For 12 crystals that contain cobalt I ran PBEsol calculations in the unnamed code to get the density of states near the Fermi level and mean nearest-neighbour distance. The values are in the table. Mean atomic masses follow from the formulas alone.

```
crystal    structure  mean atomic mass (u)  DOS within 0.2 eV of the Fermi level (states/eV per atom)  mean nearest-neighbour distance (Å)
FeCo2Ni         Pmmm                  58.1                                                       1.11                                 2.46
CoNiSiGe      Pmc2_1                  54.6                                                       0.36                                 2.28
Co3Ni3Ru2      P-4m2                  69.4                                                       1.57                                 2.50
Co5Si3Ge2       C2/m                  52.4                                                       0.56                                 2.35
CoNi3Cu4         R3m                  61.1                                                       0.98                                 2.46
Co3Si       P6_3/mmc                  51.2                                                       1.11                                 2.41
CoRhIr2         C2/m                 136.6                                                       1.14                                 2.61
TiMnCo          Imma                  53.9                                                       1.25                                 2.42
CoGe2       fluorite                  68.1                                                       0.45                                 2.42
Co2Si2Ge      I4/mmm                  49.3                                                       0.70                                 2.37
CoRuSiGe        P2_1                  65.2                                                       0.50                                 2.34
CoIrW           Imma                 145.0                                                       1.26                                 2.52
```

The mean nearest-neighbour distance runs from 2.28 Å for CoNiSiGe up to 2.61 Å for CoRhIr2. As a rough rule, a higher density of states near the Fermi level comes with a larger mean nearest-neighbour distance in these crystals. Compare Co2Si2Ge and CoGe2. The density of states near the Fermi level of Co2Si2Ge is higher (0.70 states/eV per atom against 0.45 states/eV per atom), and still its mean nearest-neighbour distance is smaller (2.37 Å against 2.42 Å). There is one more case of this kind. Although the density of states near the Fermi level of Co3Ni3Ru2 (1.57 states/eV per atom) is higher than that of CoRhIr2 (1.14 states/eV per atom), the mean nearest-neighbour distance of Co3Ni3Ru2 is smaller, 2.50 Å compared with 2.61 Å for CoRhIr2.